We calculated the volume per atom, Young's modulus and minimum optical phonon frequency of 12 crystals of space group Cmmm that contain sulfur with PET-OMAD-S, using UPET, and the results are given below.

| crystal | volume per atom (Å³) | Young's modulus (GPa) | min. optical phonon at Γ (cm⁻¹) |
|---|---|---|---|
| TaNbW2S8 | 18.848 | 119.18 | 50 |
| Ta3WS8 | 19.119 | 102.84 | -65 |
| TiMoS4 | 18.326 | 102.58 | 65 |
| Mg2Cd2SeS3 | 19.366 | 101.95 | 56 |
| Mg4TeSeS2 | 20.287 | 100.81 | 45 |
| HfWS4 | 19.897 | 91.99 | 52 |
| Ge3SnS4 | 20.153 | 83.10 | -113 |
| Ta2MoS8 | 24.736 | 81.09 | 14 |
| Cd4TeSeS2 | 22.291 | 77.54 | -26 |
| Mg2SnPbS4 | 21.533 | 73.87 | 11 |
| Cd2SnPbS4 | 22.131 | 67.80 | 30 |
| Sn4TeSeS2 | 26.293 | 59.37 | -89 |

The smallest volume per atom in the table belonged to TiMoS4 (18.326 Å³), the largest to Sn4TeSeS2 (26.293 Å³). Crystals with a larger volume per atom mostly had a lower Young's modulus. This did not hold for Ta2MoS8 and Mg2SnPbS4. Ta2MoS8 had a larger volume per atom (24.736 Å³, against 21.533 Å³ for Mg2SnPbS4), and yet its Young's modulus was higher: 81.09 GPa against 73.87 GPa. The mean volume per atom was 22.957 Å³ for the 3 crystals that contain tellurium, against 20.457 Å³ for the rest. Where the table showed a negative phonon frequency, this stood for an imaginary frequency, and the structure was therefore not stable in this form.